This table collects 13 crystals of four elements together with their band gap, formation energy and volume per atom. The values come from calculations with LDA, run in VASP 6.6.1. Unlike the other columns, the mean atomic mass is not calculated from the crystal structure but from the formula alone.

```
crystal,band gap (eV),mean atomic mass (u),formation energy (eV/atom),volume per atom (Å³)
Sr3ZrTi2O9 (Cmmm),2.11,39.6,-3.6040,12.3
Sr2LaZrO6 (Fm-3m),0.00,50.1,-3.1554,15.8
La2RuBiO6 (Fm-3m),0.00,68.4,-2.1866,14.0
AlGa2Ag3O6 (C2/m),1.13,48.8,-1.8088,11.2
Mg2ZnSeS2 (Cm),2.38,42.8,-1.2014,21.9
YScIn2N4 (P2/m),1.82,52.4,-1.0884,12.4
Li3PSe2S2 (Fmm2),2.19,34.2,-0.8895,19.9
Mg3Cd4HgSe8 (Pm),0.72,84.7,-0.7525,26.7
Al2In3BN6 (Cm),1.04,41.1,-0.6061,11.7
Cu3Ag2PdSn2 (Pm),0.00,93.8,-0.0884,15.1
Fe3CoNiPt (P4mm),0.00,80.0,0.0645,11.5
NbSi4Ge6Sn (C222),0.00,63.3,0.2394,22.7
In2BBi2P (I-4m2),0.00,114.9,0.3626,27.0
```

The crystals that contain selenium, 3 in all, have a mean band gap of 1.76 eV, while the other crystals have a mean of 0.61 eV. As a general tendency, the band gap is smaller where the mean atomic mass is higher. The trend is not followed by Mg3Cd4HgSe8 and Sr2LaZrO6. The mean atomic mass of Mg3Cd4HgSe8 is higher (84.7 u, against 50.1 u for Sr2LaZrO6), while the band gap of Mg3Cd4HgSe8, at 0.72 eV, is larger than the 0.00 eV of Sr2LaZrO6. These results don't tell us which crystals can be made in practice. Some of the crystals here exist only on paper.